# Computed mean nearest-neighbour distance and density in crystals that contain magnesium

For this exercise I calculated the mean nearest-neighbour distance and density of 9 crystals that contain magnesium with PET-OMAD-S, running UPET 0.3.1, and collected the results in the table below. Only the mean atomic mass is not a calculated result here. The formula determines it.

| crystal | mean atomic mass (u) | mean nearest-neighbour distance (Å) | density (g/cm³) |
|---|---|---|---|
| Li7Mg (P-6m2) | 9.11 | 3.0459 | 0.750 |
| MgBe (Pmma) | 16.66 | 2.5388 | 1.897 |
| Mg3CdSe2S2 (Cmm2) | 50.92 | 2.4946 | 3.411 |
| Mg4SeO3 (Pm-3m) | 28.02 | 2.3260 | 3.698 |
| MgZnO2 (Cmmm) | 30.42 | 1.9481 | 4.078 |
| LiMg2Pd (Heusler) | 40.49 | 2.7749 | 4.088 |
| MgSiSe3 (R-3) | 57.86 | 2.4906 | 4.590 |
| Mg2ZnCdTe4 (Pm) | 92.10 | 2.7141 | 4.752 |
| MgCo6Si3Ge3 (P-6m2) | 52.31 | 2.3589 | 7.194 |

The highest density in the table belongs to MgCo6Si3Ge3 (7.194 g/cm³), the lowest to Li7Mg (0.750 g/cm³). I see a tendency for mean atomic mass and density to go up together, with some exceptions.

Compare Mg3CdSe2S2 with MgZnO2: with mean atomic mass values of 50.92 u and 30.42 u, the mean atomic mass of Mg3CdSe2S2 is higher. Its density, however, is lower, at 3.411 g/cm³ against 4.078 g/cm³. Why is Mg3CdSe2S2 less dense than MgZnO2 when its atoms are heavier? Each atom takes up more space, 24.788 Å³ against 12.387 Å³. Density is mean atomic mass over volume per atom, so the larger volume outweighs the extra mass.